**Electron affinity and effective hole mass of single layers**

Here are 7 single layers, each with its electron affinity and effective hole mass. The numbers come from calculations with LDA, run in VASP. These calculations start from structures relaxed with PBEsol.

| crystal | electron affinity (eV) | hole mass (mₑ) |
|---|---|---|
| Bi2S3 | 4.690 | 0.561 |
| Sb2S3 | 4.484 | 1.929 |
| AsCl3 | 4.507 | 2.646 |
| In2S3 | 4.449 | 0.507 |
| ZrHfSe4 | 5.381 | 0.154 |
| CuSbBr4 | 4.527 | 0.900 |
| Sn2TeSe | 3.744 | 0.086 |

The electron affinity and the effective hole mass do not follow each other in any obvious way. The electron affinity spans a range from 3.744 eV for Sn2TeSe to 5.381 eV for ZrHfSe4.